# Calculated densities of states near the Fermi level of crystals of space group Pmc2_1

The following table summarizes the densities of states near the Fermi level of 7 crystals of space group Pmc2_1, as calculated with FLEUR at the PW91 level. The structures used here were obtained from a preceding relaxation with PBE. The mean atomic mass is included for reference and is derived from the chemical formula rather than from the calculations.

```
crystal  DOS within 0.2 eV of the Fermi level (states/eV per atom)  mean atomic mass (u)
PtIrSi2                                                       0.15                   111
PdPtSi2                                                       0.25                    89
ZrHfSi2                                                       0.24                    81
NiIrSi2                                                       0.34                    77
CoPdSi2                                                       0.29                    55
NiPdSi2                                                       0.26                    55
ZrTiSi2                                                       0.31                    49
```

A tendency for the mean atomic mass to be lower in crystals whose density of states near the Fermi level is higher can be seen in the table. A deviation is observed for NiIrSi2 compared with CoPdSi2. Its density of states near the Fermi level is higher (0.34 states/eV per atom against 0.29 states/eV per atom), but its mean atomic mass (77 u) is higher than that of CoPdSi2 (55 u). The highest density of states near the Fermi level in the table is found for NiIrSi2 (0.34 states/eV per atom), and the lowest for PtIrSi2 (0.15 states/eV per atom).